## Maximum atomic spin moment and volume per atom computed for crystals of space group P4/mmm

Below are the maximum atomic spin moment and volume per atom of 10 crystals of space group P4/mmm. The calculations used PBE as implemented in VASP 6.6.1.

<table>
<tr><th>crystal</th><th>max. spin moment of an atom (μB)</th><th>volume per atom (Å³)</th></tr>
<tr><td>Fe2Ni5Cu3</td><td>2.9</td><td>11.5</td></tr>
<tr><td>Fe2NiCu</td><td>2.6</td><td>11.6</td></tr>
<tr><td>Mn2Ni9Pt</td><td>3.4</td><td>11.7</td></tr>
<tr><td>Fe8Co7Pt</td><td>2.9</td><td>11.8</td></tr>
<tr><td>TaCo2Cu</td><td>0.2</td><td>12.7</td></tr>
<tr><td>Mn3Zn2Ga</td><td>3.0</td><td>13.5</td></tr>
<tr><td>KCoF3</td><td>2.7</td><td>13.8</td></tr>
<tr><td>Lu2MnGa8</td><td>2.3</td><td>18.1</td></tr>
<tr><td>KGdIr2S6</td><td>6.7</td><td>20.5</td></tr>
<tr><td>CeIn5Rh</td><td>0.7</td><td>24.0</td></tr>
</table>

The maximum atomic spin moment is largest for KGdIr2S6, at 6.7 μB, and smallest for TaCo2Cu, at 0.2 μB. Knowing the volume per atom of a crystal in this table tells little about its maximum atomic spin moment.